# Calculated distance to the site's neighbours and change in volume per atom of point defects in crystals that contain arsenic

This table lists the distance to the site's neighbours and change in volume per atom of 16 point defects in crystals that contain arsenic. All values were calculated with SevenNet-0+D3(BJ) in SevenNet 0.13.0.

<table>
<tr><th>crystal</th><th>crystal structure</th><th>defect</th><th>mean distance to neighbours (Å)</th><th>change in volume (%)</th></tr>
<tr><td>Al2Ga3As5</td><td>R3m</td><td>Ti-doped, cell of 30 atoms</td><td>2.46</td><td>0.0</td></tr>
<tr><td>GaInAs2</td><td>Amm2</td><td>Zn-doped, cell of 32 atoms</td><td>2.47</td><td>0.0</td></tr>
<tr><td>AlIn2AsP2</td><td>P3m1</td><td>Si-doped, cell of 24 atoms</td><td>2.55</td><td>0.0</td></tr>
<tr><td>TiAsCl</td><td>P3m1</td><td>25% S, −1% biaxial strain in the (0001) plane</td><td>2.42</td><td>2.4</td></tr>
<tr><td>Nb6AsP5</td><td>C2</td><td>8.33% Ti</td><td>2.51</td><td>-0.4</td></tr>
<tr><td>In5Sb4As</td><td>I-4m2</td><td>10% Ti</td><td>2.68</td><td>-1.7</td></tr>
<tr><td>Ga4As3P</td><td>R3m</td><td>Ge-doped, −0.5% biaxial strain in the (0001) plane, cell of 32 atoms</td><td>2.45</td><td>-0.1</td></tr>
<tr><td>YAsO4</td><td>I4_1/a</td><td>Ca-doped, cell of 24 atoms</td><td>2.42</td><td>1.0</td></tr>
<tr><td>GaIn2AsP2</td><td>Cc</td><td>8.33% Sn</td><td>2.57</td><td>0.0</td></tr>
<tr><td>Al5GaAs6</td><td>P3m1</td><td>In-doped, cell of 36 atoms</td><td>2.61</td><td>1.2</td></tr>
<tr><td>AlGa2AsP2</td><td>P3m1</td><td>Pb-doped, cell of 24 atoms</td><td>2.64</td><td>3.7</td></tr>
<tr><td>Sr3As2O8</td><td>R-3m</td><td>Sn-doped, cell of 26 atoms</td><td>1.94</td><td>3.7</td></tr>
<tr><td>AlIn5As6</td><td>Cm</td><td>P-doped, cell of 36 atoms</td><td>2.50</td><td>-0.7</td></tr>
<tr><td>AlAs</td><td>zinc blende</td><td>Cd-doped, cell of 32 atoms</td><td>2.60</td><td>1.5</td></tr>
<tr><td>Ga4InAs3P2</td><td>R3m</td><td>16.7% Bi</td><td>2.77</td><td>3.6</td></tr>
<tr><td>NaAlAsI</td><td>Fmmm</td><td>12.5% Se, +1% biaxial strain in the (010) plane</td><td>2.46</td><td>-0.3</td></tr>
</table>

Ga4InAs3P2 with 16.7% Bi has the largest distance to the site's neighbours in the table, at 2.77 Å. The smallest distance to the site's neighbours belongs to Sn-doped Sr3As2O8, at 1.94 Å. In this table the distance to the site's neighbours and the change in volume per atom show no clear relation.